Crystals of space group Cmm2 that contain selenium compared by band gap, lattice parameter a and lattice parameter b

We calculated the band gap, lattice parameter a and lattice parameter b of 12 crystals of space group Cmm2 that contain selenium with PBE, using VASP, and collect the values below. Mean atomic masses are taken from the formulas and do not depend on the calculations.

```
crystal,mean atomic mass (u),band gap (eV),a (Å),b (Å)
Rb2K2SeS4,51,1.413,9.374,9.5420
VCu3Se2S2,58,0.861,7.686,7.9817
MgZn2CdSe2S2,61,1.435,8.081,8.1656
NbCu3Se2S2,63,1.459,7.828,8.1093
Rb4MoSe2S2,73,0.329,9.680,9.8241
TaCu3Se2S2,74,1.704,7.844,8.1278
Zn3CdTeSe2S,78,0.789,8.312,8.3331
HfTiV2Se8,80,0.000,8.721,8.7521
ZrHfTi2Se8,83,0.000,8.982,8.9853
SrZrAg2Se4,89,0.993,9.179,9.8133
NbAu3Se2S2,113,0.429,8.369,8.7036
TaNbTl6Se4S4,122,1.938,10.830,11.6108
```

The table shows a tendency for the lattice parameter a to rise along with the lattice parameter b. Compare SrZrAg2Se4 and Rb2K2SeS4: the lattice parameter b is 9.8133 Å for SrZrAg2Se4 and 9.5420 Å for Rb2K2SeS4, while the lattice parameter a is 9.179 Å and 9.374 Å. Against the tendency, the lattice parameter a of SrZrAg2Se4 is smaller. The lattice parameter a increases throughout the series VCu3Se2S2 7.686 Å, NbCu3Se2S2 7.828 Å, TaCu3Se2S2 7.844 Å, in which only one element changes down a group. Averaged over the 3 crystals that contain copper, the lattice parameter a is 7.786 Å. The remaining crystals average 9.059 Å. Of all entries, TaNbTl6Se4S4 has the largest lattice parameter a, 10.830 Å, and VCu3Se2S2 the smallest, 7.686 Å.